Table of change in volume per atom and gap between filled and empty levels for point defects in crystals that contain oxygen

The change in volume per atom and gap between filled and empty levels of 9 point defects in crystals that contain oxygen are listed below. They were computed with the unnamed plane-wave code, using r2SCAN.

| crystal | crystal structure | defect | change in volume (%) | gap between filled and empty levels (eV) |
|---|---|---|---|---|
| ZrSiO4 | C2 | 16.7% Ga | 2.8 | 1.48 |
| YGaO3 | P6_3cm | Zn-doped, cell of 30 atoms | 0.5 | 0.41 |
| LuVO4 | I4_1/amd | 4.17% P | 3.2 | 0.70 |
| LiLa2FeO6 | R-3 | Sc-doped, cell of 40 atoms | -0.2 | 1.29 |
| CaAl2O4 | P2_1/m | Na-doped, cell of 28 atoms | 0.1 | 0.00 |
| Ta2O5 | Pmmn | 12.5% Sb | -0.4 | 2.75 |
| Ga2O3 | R-3c | 16.7% N | 2.2 | 1.12 |
| Mg2Zn3CdO6 | Cm | Li-doped, cell of 36 atoms | -0.9 | 0.00 |
| Ba3SrTa2O9 | P6_3/m | N-doped, cell of 30 atoms | 0.4 | 1.19 |

Knowing the gap between filled and empty levels of a crystal here says little about its change in volume per atom. The change in volume per atom of LuVO4 with 4.17% P is 3.2 %, the largest in the table. The change in volume per atom of Li-doped Mg2Zn3CdO6 is -0.9 %, the smallest.